## Calculated degree of spin polarisation near the Fermi level, net spin moment per atom and density of states near the Fermi level of crystals of space group P-3m1

For 8 crystals of space group P-3m1, the degree of spin polarisation near the Fermi level, net spin moment per atom and density of states near the Fermi level were calculated with r2SCAN using VASP, and the results are collected in the following table. All calculations start from structures relaxed earlier with PBEsol. Unlike the other columns, the mean atomic mass is not calculated but follows directly from the formula.

```
crystal    mean atomic mass (u)  degree of spin polarisation (%)  net moment per atom (μB)  DOS within 0.2 eV of the Fermi level (states/eV per atom)
ZnCu2SnO4                 46.90                               70                     0.072                                                       0.37
Ti4Cr2CN                  40.18                                9                     0.560                                                       0.48
Ni5Pt                     81.42                               72                     0.645                                                       1.06
YScMn2O6                  33.97                              100                     0.800                                                       0.06
Fe3Co2Pd                  65.30                               72                     2.185                                                       0.96
Fe3Co2Ni                  57.35                               76                     2.220                                                       1.13
Fe3Co2Pt                  80.08                               68                     2.225                                                       0.83
MnFe3Co2                  56.72                               33                     2.403                                                       0.58
```

- The degree of spin polarisation near the Fermi level spans from 9 % for Ti4Cr2CN up to 100 % for YScMn2O6.
- Judging from these values, degree of spin polarisation near the Fermi level and density of states near the Fermi level are not related in any evident manner.
- Along the series Fe3Co2Ni 76 %, Fe3Co2Pd 72 %, Fe3Co2Pt 68 %, in which one element moves down its group, the degree of spin polarisation near the Fermi level falls at each step.